Table of shear modulus and volume per atom: crystals that contain copper

Below are shear modulus and volume per atom of 8 crystals that contain copper, all computed with PET-OMAD-S in UPET.

```
crystal            shear modulus (GPa)  volume per atom (Å³)
Cu7Pd (Pmm2)                     52.09                  11.8
Cu6Ag (C2/m)                     44.01                  12.1
Al3Cu4 (C2/m)                    47.48                  12.8
CdCu5 (P6/mmm)                   47.18                  13.5
Al4CuAu (I422)                   32.30                  15.9
CuS (zinc blende)                14.96                  16.8
Cu2AuPdSn2 (Cmcm)                26.01                  17.0
Cd8CuPt3 (Pm-3m)                 11.68                  20.8
```

The shear modulus is highest for Cu7Pd, at 52.09 GPa, and lowest for Cd8CuPt3, at 11.68 GPa. The shear modulus is mostly lower where the volume per atom is larger. Compare Al3Cu4 with Cu6Ag. With 12.8 Å³, Al3Cu4 has the larger volume per atom (against 12.1 Å³), yet its shear modulus of 47.48 GPa is higher than the 44.01 GPa of Cu6Ag.